### Crystals that contain palladium: elastic constant C12, maximum zone-centre phonon frequency without LO shift and elastic constant C11

For 8 crystals that contain palladium, the elastic constant C12, maximum zone-centre phonon frequency without LO shift and elastic constant C11 were calculated with SevenNet-0 in SevenNet. The results are listed in the table below.

| crystal | structure | C12 (GPa) | max. phonon at Γ, no LO shift (cm⁻¹) | C11 (GPa) |
|---|---|---|---|---|
| La2PdPtBi2 | R3m | 52.40 | 111.0 | 98.7 |
| Au5PdSn6 | P-3m1 | 66.47 | 129.9 | 76.3 |
| In2Pd | R3m | 77.26 | 162.9 | 72.7 |
| InAgAuPd | P3m1 | 85.31 | 179.7 | 73.8 |
| CoPd3Si8 | Pm-3m | 113.21 | 362.6 | 154.4 |
| CuPd | CsCl type | 159.21 | 194.6 | 156.9 |
| PdSi2 | I4/mcm | 172.55 | 404.2 | 178.4 |
| CoPdRu2Si2 | P-6m2 | 270.30 | 329.0 | 256.7 |

- Crystals with a higher maximum zone-centre phonon frequency without LO shift tend to have a higher elastic constant C12.
- The tendency does not hold for CoPd3Si8 and CuPd. The maximum zone-centre phonon frequency without LO shift of CoPd3Si8, 362.6 cm⁻¹, is higher than that of CuPd, 194.6 cm⁻¹, but its elastic constant C12, 113.21 GPa, is lower than the 159.21 GPa of CuPd.
- PdSi2 has the highest maximum zone-centre phonon frequency without LO shift in the table (404.2 cm⁻¹). The lowest maximum zone-centre phonon frequency without LO shift is found for La2PdPtBi2 (111.0 cm⁻¹).
- Averaged over the 3 crystals that contain silicon, the maximum zone-centre phonon frequency without LO shift is 365.3 cm⁻¹, compared with 155.6 cm⁻¹ for the rest.

These calculations say nothing about whether each crystal can be made. Some of the crystals exist only on paper.